## Table of gap between filled and empty levels, maximum atomic spin moment and distance to the site's neighbours for point defects in crystals that contain oxygen

Below you'll find 9 point defects in crystals that contain oxygen with their gap between filled and empty levels, maximum atomic spin moment and distance to the site's neighbours. These are calculated values. The method was PBE, run in the unnamed plane-wave code.

```
crystal    crystal structure                                                              defect  gap between filled and empty levels (eV)  max. spin moment of an atom (μB)  mean distance to neighbours (Å)
LuScSi2O7                 C2                                           N-doped, cell of 33 atoms                                       1.3                             0.497                             1.72
SnP2O7                   P-1                                           N-doped, cell of 40 atoms                                       1.0                             0.493                             1.63
NbAlO4                  C2/m                                           N-doped, cell of 48 atoms                                       0.8                             0.535                             2.07
Y2O3                    C2/m                                           P-doped, cell of 30 atoms                                       0.3                             0.424                             2.73
ZrHf3O8                 P2/m                                           F-doped, cell of 24 atoms                                       0.2                             0.186                             2.29
ZrHfO4                  C2/m                                                            16.7% Sb                                       0.2                             0.149                             2.14
SiO2                      P1                                          Al-doped, cell of 48 atoms                                       0.1                             0.267                             1.75
MgO                   I4/mmm  P-doped, +0.8% biaxial strain in the (001) plane, cell of 54 atoms                                       0.0                             0.314                             2.34
MgCdSn2O6                 R3                                          In-doped, cell of 40 atoms                                       0.0                             0.092                             2.20
```

Crystals with a larger gap between filled and empty levels mostly have a larger maximum atomic spin moment as well. It is a tendency, not a strict rule. Compare ZrHfO4 with 16.7% Sb with P-doped MgO. ZrHfO4 with 16.7% Sb has the larger gap between filled and empty levels of the two, 0.2 eV against 0.0 eV. Its maximum atomic spin moment is still smaller, 0.149 μB against 0.314 μB. The largest maximum atomic spin moment belongs to N-doped NbAlO4, with 0.535 μB. The smallest belongs to In-doped MgCdSn2O6, with 0.092 μB.